**Density, mean nearest-neighbour distance and minimum direct gap of crystals of space group Fm-3m that contain chlorine: calculated values**

The following table covers 6 crystals of space group Fm-3m that contain chlorine. The density, mean nearest-neighbour distance and minimum direct gap given there were calculated in Quantum ESPRESSO with PBEsol.

```
crystal,density (g/cm³),mean nearest-neighbour distance (Å),minimum direct gap (eV)
K3InCl6,2.354,2.80,3.6
Cs2AgSbCl6,3.980,2.86,2.3
Tl3BiCl6,4.916,2.96,1.6
Cs3TlCl6,3.570,2.94,2.7
Rb2ScTlCl6,3.263,2.79,3.2
Cs2GePbCl6,3.977,2.87,1.2
```

- Of the crystals in the table, K3InCl6 has the largest minimum direct gap, at 3.6 eV, and Cs2GePbCl6 has the smallest minimum direct gap, at 1.2 eV.
- Crystals with a higher density tend, on the whole, to have a smaller minimum direct gap.
- An exception can be seen in Cs2AgSbCl6, whose density (3.980 g/cm³) is higher than that of Cs2GePbCl6 (3.977 g/cm³), while its minimum direct gap (2.3 eV) is larger than that of Cs2GePbCl6 (1.2 eV).
- Although the density of Cs2AgSbCl6 and that of Cs2GePbCl6 are almost equal, at 3.980 g/cm³ and 3.977 g/cm³, their minimum direct gap differs clearly: 2.3 eV against 1.2 eV.